Here are 11 crystals of three elements. We calculated their band gaps with HSE06, using VASP 6.6.1. We didn't relax the structures in this step. They'd been relaxed with r2SCAN+D3(BJ) before. The mean atomic mass is just the formula, worked out. No calculation needed.

| crystal | band gap (eV) | mean atomic mass (u) |
|---|---|---|
| ZrSnSe4 (P2/m) | 0.0 | 87.64 |
| In3SbTe6 (Pm) | 0.0 | 123.18 |
| Bi2Te2S (R-3m) | 0.7 | 141.04 |
| In2SeS (R3m) | 1.4 | 85.17 |
| Ga4TeSe3 (P3m1) | 1.4 | 80.43 |
| WSeS (P6_3mc) | 1.5 | 98.29 |
| TiPBr (P3m1) | 1.9 | 52.91 |
| ZrNCl (R-3m) | 2.8 | 46.89 |
| ZrPbBr6 (P312) | 3.6 | 97.23 |
| AlB3N4 (P-6m2) | 3.8 | 14.43 |
| Al3B5N8 (Amm2) | 4.1 | 15.44 |

WSeS and ZrPbBr6 have nearly equal mean atomic masses, 98.29 u and 97.23 u. Their band gaps differ clearly, 1.5 eV and 3.6 eV. Now compare the mean atomic mass with the band gap. A higher mean atomic mass mostly comes with a smaller band gap. Here's an exception. The mean atomic mass of ZrPbBr6, 97.23 u, is higher than the 80.43 u of Ga4TeSe3. Even so, the band gap of ZrPbBr6 is larger: 3.6 eV, where Ga4TeSe3 has 1.4 eV. Here's another one. WSeS has the higher mean atomic mass, 98.29 u against 87.64 u for ZrSnSe4. But its band gap is larger: 1.5 eV against 0.0 eV. There are 3 crystals here that contain nitrogen. On average their band gap is 3.6 eV, against 1.3 eV for the remaining ones.